Let's look at 16 point defects in crystals that contain tungsten. We use UPET with PET-OMAD-S to calculate their defect formation energy and maximum shift of a host atom, and the table sums them up.

| crystal | crystal structure | defect | defect formation energy (eV) | max. shift of a host atom (Å) |
|---|---|---|---|---|
| TaWMo2N4 | P3m1 | Mo-on-Ta antisite, cell of 32 atoms | 1.14 | 0.06 |
| TaWMo | I4mm | H interstitial, cell of 28 atoms | 0.06 | 0.06 |
| Ta2W2Si5Ge3 | Pm | Ge vacancy (next to 2 Ge, 3 Si, 2 Ta and 3 W), cell of 23 atoms | 1.89 | 0.16 |
| W | bcc | N interstitial, cell of 33 atoms | 0.79 | 0.33 |
| TiNbAl12W2 | I4/mmm | Al vacancy (next to 8 Al, 1 Nb, 1 Ti and 2 W), cell of 31 atoms | 1.65 | 0.13 |
| Al5W | P6_322 | W vacancy, cell of 35 atoms | 1.62 | 0.05 |
| Zr3WMo2N6 | R3 | W-on-Mo antisite (site 2 of 2), cell of 36 atoms | 0.60 | 0.04 |
| WSiGe | I4mm | H interstitial, cell of 28 atoms | 1.01 | 0.16 |
| TiW | P2_1/m | N interstitial, cell of 33 atoms | -2.88 | 0.31 |
| NbWS4 | – | S vacancy (next to 2 Nb and 1 W), sheet, cell of 35 atoms | 2.99 | 0.08 |
| Ta7W | Im-3m | W vacancy, cell of 31 atoms | 3.06 | 0.07 |
| W2MoC3 | P-6m2 | Mo-on-W antisite, cell of 24 atoms | 0.00 | 0.01 |
| HfW5N6 | P-31m | W vacancy (site 1 of 3), cell of 35 atoms | -0.12 | 0.27 |
| WMo7N8 | Cm | Mo vacancy (site 3 of 5), cell of 31 atoms | 1.33 | 0.14 |
| WMoSi3Ge | P2_1/m | Si-on-W antisite, cell of 24 atoms | 3.78 | 0.13 |
| Nb2WCN2 | P3m1 | Nb vacancy (next to 3 C and 3 N), cell of 23 atoms | 3.88 | 0.10 |

We find no clear link between maximum shift of a host atom and defect formation energy across this table. The maximum shift of a host atom runs from 0.01 Å for the Mo-on-W antisite in W2MoC3 up to 0.33 Å for the N interstitial in W. If we split the table, the 6 crystals that contain molybdenum average 0.07 Å in maximum shift of a host atom, while the rest average 0.17 Å.